# A comparison of point defects in crystals that contain silicon by maximum shift of a host atom, density of states near the Fermi level, defect formation energy and outward shift of the neighbours

For this report I calculated the maximum shift of a host atom, density of states near the Fermi level, defect formation energy and outward shift of the neighbours of 11 point defects in crystals that contain silicon with r2SCAN, using the unnamed plane-wave code, and the results are collected in the table.

| crystal | crystal structure | defect | max. shift of a host atom (Å) | DOS within 0.4 eV of the Fermi level (states/eV per atom) | defect formation energy (eV) | mean outward shift of neighbours (Å) |
|---|---|---|---|---|---|---|
| SiGe2Pb | P3m1 | Si-on-Ge antisite (next to 1 Pb and 3 Si), cell of 32 atoms | 0.045 | 0.117 | 0.199 | -0.038 |
| Ti3VSi4 | Pmmm | Si-on-V antisite, cell of 32 atoms | 0.205 | 0.570 | 1.188 | 0.031 |
| SiGe | P3m1 | Ge vacancy (next to 4 Ge), cell of 53 atoms | 0.263 | 0.082 | 2.709 | -0.196 |
| Si2Ge9C | P3m1 | Ge vacancy (site 2 of 9), cell of 47 atoms | 0.429 | 0.144 | 3.115 | -0.204 |
| TaSi5C6 | P3m1 | Si-on-Ta antisite, cell of 48 atoms | 0.220 | 0.101 | -0.438 | -0.160 |
| Nb6AlSiC4 | P-6m2 | Al vacancy, cell of 47 atoms | 0.075 | 0.377 | 2.893 | -0.011 |
| LaSi | Pnma | Si vacancy, cell of 31 atoms | 0.123 | 0.824 | 2.244 | 0.106 |
| Ti3TaSi3Ge | Pmm2 | Ta-on-Ge antisite, cell of 32 atoms | 0.215 | 0.597 | 0.726 | -0.026 |
| TiTaSi4 | Amm2 | Si-on-Ti antisite, cell of 30 atoms | 0.151 | 0.334 | 4.237 | -0.028 |
| Zr2SiC | Pmc2_1 | C-on-Si antisite, cell of 32 atoms | 0.273 | 0.305 | 0.618 | 0.269 |
| W3MoSi8 | P2/m | W vacancy (site 2 of 2), cell of 23 atoms | 0.076 | 0.090 | 3.394 | -0.054 |

Comparing the maximum shift of a host atom with the outward shift of the neighbours, I did not see a consistent pattern in these crystals. I found the largest maximum shift of a host atom for the Ge vacancy in Si2Ge9C, at 0.429 Å, while the smallest belongs to the Si-on-Ge antisite in SiGe2Pb, at 0.045 Å.

For the defects, which are neutral, the energies are calculated with the pure elements as the source and sink of atoms.